### Table of computed minimum direct gap and effective hole mass for crystals of four elements

The following table presents the minimum direct gap and effective hole mass of 12 crystals of four elements, as calculated with PBEsol using Quantum ESPRESSO 7.5.

| crystal | minimum direct gap (eV) | hole mass (mₑ) |
|---|---|---|
| Cs3RbI2Br2 (R-3m) | 3.807 | 1.918 |
| Sc3Zn2AlO8 (R-3m) | 3.244 | 0.932 |
| Li12WMoN8 (P-4m2) | 2.918 | 1.407 |
| Y2AlIn2N5 (R-3m) | 1.618 | 0.619 |
| YAl4InN6 (P3m1) | 1.514 | 0.791 |
| SiGeSn2O8 (P2/m) | 1.449 | 1.387 |
| AlGa4AsP4 (Imm2) | 1.366 | 0.210 |
| GaB2As2P (P3m1) | 1.282 | 0.247 |
| AlCuSeS (Cc) | 1.267 | 0.442 |
| AlGaIn2P4 (P-4m2) | 1.250 | 0.204 |
| AlGa2As3N6 (Cm) | 1.219 | 1.106 |
| ZnCd3Se2S2 (R3m) | 0.504 | 0.206 |

Crystals with a larger effective hole mass generally have a larger minimum direct gap as well, although the relation is not strict. AlGa2As3N6 and AlGa4AsP4 do not follow the tendency. The effective hole mass is 1.106 mₑ for AlGa2As3N6 and 0.210 mₑ for AlGa4AsP4, so larger for AlGa2As3N6, while the minimum direct gap of AlGa2As3N6 (1.219 eV) is smaller than that of AlGa4AsP4 (1.366 eV). For Li12WMoN8 the effective hole mass is 1.407 mₑ and for SiGeSn2O8 it is 1.387 mₑ, almost the same value, while the minimum direct gap amounts to 2.918 eV for the former and 1.449 eV for the latter. Of all the entries, Cs3RbI2Br2 shows the largest effective hole mass (1.918 mₑ), while AlGaIn2P4 shows the smallest effective hole mass (0.204 mₑ). On average, the effective hole mass is 0.220 mₑ for the 3 crystals that contain phosphorus and 0.979 mₑ for the others.